### Films that contain strontium, calculated surface energy, mean nearest-neighbour distance and work function

Below are surface energy, mean nearest-neighbour distance and work function of 10 films that contain strontium. All values were calculated with PBEsol in the unnamed code.

| crystal | crystal structure | film | surface energy (J/m²) | mean nearest-neighbour distance (Å) | work function (eV) |
|---|---|---|---|---|---|
| SrCu2Sb2(110) | P4/nmm | 6.8 Å | 0.699 | 2.724 | 4.112 |
| Sr2CoCu2S2O2(100) | I4/mmm | 7.6 Å | 0.910 | 2.176 | 3.881 |
| SrPdAs(11-20) | P6_3/mmc | 4.2 Å | 1.043 | 2.581 | 3.846 |
| BaSrRh4Ge4(010) | C2/m | 6.3 Å | 1.368 | 2.572 | 3.671 |
| Ba2SrSi6(010) | C2/m | 8.0 Å | 0.653 | 2.697 | 3.335 |
| BaSrCa2Sb2O(100) | I4mm | 7.2 Å | 0.949 | 2.742 | 3.191 |
| Sr3Zn4Sb4(110) | Immm | 19.7 Å | 0.372 | 2.834 | 3.081 |
| BaSrCa8(110) | P4/m | 12.4 Å | 0.569 | 3.825 | 2.753 |
| SrLa(11-20) | WC type | 5.8 Å | 0.578 | 3.426 | 2.614 |
| Sr2N(11-20) | R-3m | 3.8 Å | 0.455 | 2.336 | 1.880 |

Where the work function is larger, the surface energy is usually higher too. The trend fails for SrCu2Sb2(110) against BaSrRh4Ge4(010). Work function: 4.112 eV and 3.671 eV. Surface energy: 0.699 J/m² and 1.368 J/m². So SrCu2Sb2(110) has the larger work function, yet its surface energy is lower. SrCu2Sb2(110) has the largest work function in the table, 4.112 eV, and Sr2N(11-20) the smallest, 1.880 eV.